Calculated values (PBEsol, VASP 6.6.1) of the distance to the site's neighbours and substitution energy are tabulated for 14 point defects in crystals that contain silicon.

| crystal | crystal structure | defect | mean distance to neighbours (Å) | substitution energy (eV) |
|---|---|---|---|---|
| Si2GeSnC2 | P3m1 | N-doped, cell of 24 atoms | 2.080 | -1.6 |
| Si2GeC | Pmm2 | N-doped, cell of 32 atoms | 2.021 | -1.0 |
| MgSiAs2 | I-42d | P-doped, cell of 32 atoms | 2.412 | -0.2 |
| NiSi | Pmmn | Al-doped, cell of 32 atoms | 2.415 | -0.2 |
| SrSi2 | P4_132 | Ge-doped, cell of 24 atoms | 2.445 | -0.1 |
| Zr3Ti2Si3 | P6_3/mcm | Hf-doped, cell of 32 atoms | 2.744 | 0.2 |
| Ti3TaSi4 | Pmmm | Al-doped, cell of 32 atoms | 2.750 | 0.4 |
| V3Si | Pm-3n | Ge-doped, cell of 32 atoms | 2.636 | 0.5 |
| SiGe5N8 | I-4 | Ga-doped, cell of 28 atoms | 1.907 | 0.7 |
| Co2NiSi6 | P-3m1 | Ga-doped, cell of 36 atoms | 2.381 | 0.8 |
| SiSn | P3m1 | Co-doped, cell of 24 atoms | 2.345 | 1.1 |
| ZrSiC2 | R3m | Ga-doped, cell of 28 atoms | 2.133 | 1.6 |
| TaW3Si8 | Cmmm | Sn-doped, cell of 36 atoms | 2.712 | 2.1 |
| Al2SiO5 | Pnnm | Ge-doped, cell of 32 atoms | 2.082 | 5.6 |

The substitution energy ranges from -1.6 eV for N-doped Si2GeSnC2 to 5.6 eV for Ge-doped Al2SiO5. The substitution energy does not follow the distance to the site's neighbours in any clear way here. N-doped Si2GeSnC2 and Ge-doped Al2SiO5 have nearly the same distance to the site's neighbours (2.080 Å and 2.082 Å) but clearly different substitution energies (-1.6 eV and 5.6 eV). Mean substitution energy: -0.6 eV for the 3 crystals that contain germanium, 1.1 eV for all others.

The energies listed are for neutral defects, with the pure elements as the source and sink of the exchanged atoms.